## The lattice parameter a and density of crystals with the rock-salt structure

For a first look at crystals with the rock-salt structure, the table shows the lattice parameter a and density of 10 of them, as calculated with r2SCAN in VASP. You do not need a calculation for the mean atomic mass: it comes straight from the formula.

```
crystal	mean atomic mass (u)	a (Å)	density (g/cm³)
PbSe	143.09	6.174	8.1
LaSb	130.34	6.561	6.1
PbS	119.63	5.974	7.5
PbO	111.60	5.217	10.4
TiTe	87.73	5.647	6.5
ScGa	57.34	5.559	4.4
GaP	50.35	5.115	5.0
AlCu	45.26	4.995	4.8
AsH	37.96	4.451	5.7
ScSi	36.52	5.475	3.0
```

The largest lattice parameter a belongs to LaSb (6.561 Å), and the smallest to AsH (4.451 Å). There is a tendency here: a larger lattice parameter a usually goes along with a higher mean atomic mass.

Here is one case that does not fit: the lattice parameter a is 5.559 Å for ScGa and 5.217 Å for PbO, while the mean atomic mass is 57.34 u for ScGa and 111.60 u for PbO, so ScGa has the lower mean atomic mass of the two. Here is one more case that breaks the pattern. The lattice parameter a is larger for ScSi (5.475 Å) than for GaP (5.115 Å), yet the mean atomic mass of ScSi, 36.52 u, is lower than the 50.35 u found for GaP. In the series PbO 5.217 Å, PbS 5.974 Å, PbSe 6.174 Å, one element moves down its group step by step, and the lattice parameter a increases with each step.